This table covers 10 films that contain carbon. The minimum direct gap, surface energy and electron affinity shown for each were computed with PBEsol, and the runs were done in GPAW 26.7.0.

| crystal | crystal structure | film | minimum direct gap (eV) | surface energy (J/m²) | electron affinity (eV) |
|---|---|---|---|---|---|
| MoSi3C4(11-20) | P3m1 | 4.6 Å | 0.2 | 2.5 | 5.01 |
| VAlC2(11-20) | R3m | 8.1 Å | 0.7 | 2.2 | 3.90 |
| VGaC2(11-20) | R3m | 9.9 Å | 0.7 | 2.0 | 3.94 |
| Si3GeC2(100) | Imm2 | 8.0 Å | 0.3 | 1.6 | 5.00 |
| Al2CO(11-20) | P-6m2 | 5.2 Å | 2.5 | 1.4 | 3.13 |
| GeSn2C(100) | Pmn2_1 | 7.8 Å | 0.5 | 0.9 | 4.17 |
| GeSnPbC(11-20) | P3m1 | 4.0 Å | 0.5 | 0.6 | 3.98 |
| Ba2Li2CS(11-20) | P-6m2 | 8.3 Å | 0.2 | 0.5 | 2.12 |
| CdCN2(110) | I-42d | 13.8 Å | 2.6 | 0.3 | 3.86 |
| CsRb3CuIrC4(11-20) | P3m1 | 5.5 Å | 0.5 | 0.2 | 0.71 |

- As a rule, the surface energy is higher where the electron affinity is larger, with some exceptions.
- Compare GeSn2C(100) and VAlC2(11-20). The electron affinity is larger for GeSn2C(100) (4.17 eV against 3.90 eV), but the surface energy of GeSn2C(100) is lower (0.9 J/m² against 2.2 J/m²), contrary to the trend.
- For VAlC2(11-20) and CdCN2(110), the electron affinity hardly differs (3.90 eV against 3.86 eV), whereas the surface energy does (2.2 J/m² against 0.3 J/m²).